# Computed density and elastic constant C44 for crystals that contain oxygen

Using UPET 0.3.1 with PET-OMat-S, the density and elastic constant C44 were computed for 12 crystals that contain oxygen. The table below summarises the results.

```
crystal	density (g/cm³)	C44 (GPa)
TiRu2BiO6 (R3)	7.663	49.32
ZrHfGe2O8 (P422)	7.154	53.18
La2MnCoO6 (Fm-3m)	6.794	68.32
MnZn6O8 (Fm-3m)	5.946	66.37
LiPbBO4 (I-4)	5.631	39.62
Sr2LaFeO6 (R-3)	5.378	8.57
Al2FeRuO6 (R3)	5.161	85.46
LiNbTeO6 (R3)	5.034	112.89
CaYFe2O5 (P4/mmm)	4.697	34.31
CaAs2O6 (P-31m)	4.399	42.16
LiNiAsO4 (I-4)	3.651	31.78
Mg4TiSiO8 (P3m1)	3.175	56.39
```

Across these crystals, the density varied without any evident pattern with respect to the elastic constant C44. The highest density in the table was that of TiRu2BiO6 (7.663 g/cm³), and the lowest was that of Mg4TiSiO8 (3.175 g/cm³).